Calculated values of lattice parameter a and maximum atomic spin moment for crystals with the Heusler structure

For 13 crystals with the Heusler structure, the following table gives the lattice parameter a and maximum atomic spin moment. These values come from calculations with WC, carried out in GPAW 26.7.0. The mean atomic mass given in the table is not a result of the calculations but follows directly from the chemical formula.

| crystal | a (Å) | max. spin moment of an atom (μB) | mean atomic mass (u) |
|---|---|---|---|
| MnGaPt2 | 6.1550 | 3.58 | 128.7 |
| MnGaPd2 | 6.1151 | 3.65 | 84.4 |
| MnNi2Sb | 5.9765 | 3.38 | 73.5 |
| MnNi2Sn | 5.9693 | 3.36 | 72.8 |
| MnInNi2 | 5.9661 | 3.37 | 71.8 |
| MnCo2Ge | 5.6773 | 2.91 | 61.4 |
| MnGaNi2 | 5.7334 | 3.19 | 60.5 |
| AlFe2Mo | 5.8036 | 0.43 | 58.7 |
| MnAlCo2 | 5.6463 | 2.52 | 49.9 |
| MnFe2Si | 5.5475 | 2.35 | 48.7 |
| VFe2Si | 5.5859 | 0.45 | 47.7 |
| CrAlFe2 | 5.6211 | 0.85 | 47.7 |
| TiAlFe2 | 5.7788 | 0.57 | 46.6 |

The maximum atomic spin moment ranges from 0.43 μB for AlFe2Mo up to 3.65 μB for MnGaPd2, so these two crystals mark the smallest and the largest maximum atomic spin moment in the table. A general trend links the two properties, in that a larger maximum atomic spin moment usually comes with a higher mean atomic mass. A counterexample is provided by CrAlFe2, whose maximum atomic spin moment of 0.85 μB is larger than the 0.43 μB of AlFe2Mo, while its mean atomic mass (47.7 u) is nevertheless lower than the 58.7 u of AlFe2Mo. Grouping the table in two, the 9 crystals that contain manganese reach a mean maximum atomic spin moment of 3.15 μB, and the other crystals one of 0.57 μB.